Calculated electron affinity, ionisation energy and minimum direct gap of films that contain nitrogen

We calculated the electron affinity, ionisation energy and minimum direct gap of 17 films that contain nitrogen with r2SCAN in VASP 6.6.1. The results are collected in the table below. Before these calculations, the structures had been relaxed with PBE, which is a different method.

```json
[
  {"crystal": "AlN(11-20)", "crystal structure": "wurtzite", "film": "6.3 Å", "electron affinity (eV)": 2.8, "ionisation energy (eV)": 6.065, "minimum direct gap (eV)": 3.27},
  {"crystal": "AlBN2(11-20)", "crystal structure": "P3m1", "film": "8.6 Å", "electron affinity (eV)": 2.2, "ionisation energy (eV)": 5.310, "minimum direct gap (eV)": 3.12},
  {"crystal": "TaNO(001)", "crystal structure": "P2_1/c", "film": "10.3 Å", "electron affinity (eV)": 5.0, "ionisation energy (eV)": 7.199, "minimum direct gap (eV)": 2.17},
  {"crystal": "GaN(110)", "crystal structure": "zinc blende", "film": "6.4 Å", "electron affinity (eV)": 4.2, "ionisation energy (eV)": 6.011, "minimum direct gap (eV)": 2.01},
  {"crystal": "Al2PN(11-20)", "crystal structure": "R3m", "film": "6.9 Å", "electron affinity (eV)": 3.7, "ionisation energy (eV)": 5.502, "minimum direct gap (eV)": 1.78},
  {"crystal": "YAl2InN4(11-20)", "crystal structure": "P3m1", "film": "8.5 Å", "electron affinity (eV)": 2.8, "ionisation energy (eV)": 4.497, "minimum direct gap (eV)": 1.65},
  {"crystal": "GaInAsN(11-20)", "crystal structure": "P3m1", "film": "3.7 Å", "electron affinity (eV)": 3.8, "ionisation energy (eV)": 5.386, "minimum direct gap (eV)": 1.63},
  {"crystal": "InAlN2(11-20)", "crystal structure": "P3m1", "film": "8.3 Å", "electron affinity (eV)": 4.2, "ionisation energy (eV)": 5.439, "minimum direct gap (eV)": 1.28},
  {"crystal": "Ge15P2N18(0001)", "crystal structure": "–", "film": "8 Å, P at the surface", "electron affinity (eV)": 4.7, "ionisation energy (eV)": 5.998, "minimum direct gap (eV)": 1.27},
  {"crystal": "Sc2AlN3(10-10)", "crystal structure": "P-3m1", "film": "10.8 Å", "electron affinity (eV)": 2.9, "ionisation energy (eV)": 4.020, "minimum direct gap (eV)": 1.23},
  {"crystal": "ScN(110)", "crystal structure": "rock salt", "film": "9.6 Å", "electron affinity (eV)": 2.7, "ionisation energy (eV)": 3.547, "minimum direct gap (eV)": 1.16},
  {"crystal": "Ta3N5(001)", "crystal structure": "Cmcm", "film": "5.2 Å", "electron affinity (eV)": 4.4, "ionisation energy (eV)": 5.440, "minimum direct gap (eV)": 1.11},
  {"crystal": "YSc2In2N5(110)", "crystal structure": "C2/m", "film": "9.4 Å", "electron affinity (eV)": 3.2, "ionisation energy (eV)": 4.101, "minimum direct gap (eV)": 0.93},
  {"crystal": "Sc2InN3(001)", "crystal structure": "–", "film": "14 Å, In at the surface", "electron affinity (eV)": 3.5, "ionisation energy (eV)": 4.048, "minimum direct gap (eV)": 0.64},
  {"crystal": "YSc5N6(100)", "crystal structure": "C2/m", "film": "6.9 Å", "electron affinity (eV)": 3.3, "ionisation energy (eV)": 3.872, "minimum direct gap (eV)": 0.60},
  {"crystal": "Sc3AlN4(11-20)", "crystal structure": "R-3m", "film": "4.7 Å", "electron affinity (eV)": 3.2, "ionisation energy (eV)": 3.497, "minimum direct gap (eV)": 0.30},
  {"crystal": "FeN(110)", "crystal structure": "zinc blende", "film": "6.0 Å", "electron affinity (eV)": 5.1, "ionisation energy (eV)": 5.278, "minimum direct gap (eV)": 0.27}
]
```

In general, the ionisation energy is higher where the minimum direct gap is larger, although there are exceptions. ScN(110) and FeN(110) do not follow this tendency. ScN(110) has the larger minimum direct gap (1.16 eV against 0.27 eV), but its ionisation energy is lower (3.547 eV against 5.278 eV).

The tendency also fails for AlBN2(11-20) and Ge15P2N18(0001). AlBN2(11-20) has the larger minimum direct gap of the two (3.12 eV and 1.27 eV), yet the ionisation energy of AlBN2(11-20), 5.310 eV, is lower than the 5.998 eV of Ge15P2N18(0001). The mean ionisation energy is 3.848 eV for the 6 crystals that contain scandium and 5.648 eV for the crystals that do not.